### Volume per atom and density of selected crystals that contain zirconium

Calculation setup: PET-OMAD-S, code UPET 0.3.1. The table gives volume per atom and density for 8 crystals that contain zirconium.

```
crystal           volume per atom (Å³)  density (g/cm³)
ZrSi4GeN8 (C2/m)                   9.5             4.85
SrZrAl2O6 (R32)                   10.2             5.36
ZrHfNb2O8 (P2/m)                  10.4             7.77
ZrMoO4 (P2_1)                     10.8             6.43
Zr2Hf2CN3 (R3m)                   11.8            10.43
CaZrIr4 (F-43m)                   16.9            14.78
ZrSe2 (fluorite)                  22.9             6.03
ZrPb2 (P2_1/m)                    24.7            11.33
```

Of all entries, ZrPb2 has the largest volume per atom, at 24.7 Å³. ZrSi4GeN8 has the smallest, at 9.5 Å³. In most cases, the crystal with the larger volume per atom also has the higher density.

ZrSe2 goes against this: its volume per atom is larger than that of ZrHfNb2O8 (22.9 Å³ against 10.4 Å³), yet its density is lower (6.03 g/cm³ against 7.77 g/cm³). Take the mean atomic mass in u, divide by the volume per atom in Å³, and multiply by 1.6605. That gives the density in g/cm³. Mean volume per atom: 10.5 Å³ for the 3 crystals that contain oxygen, 17.2 Å³ for the remaining ones.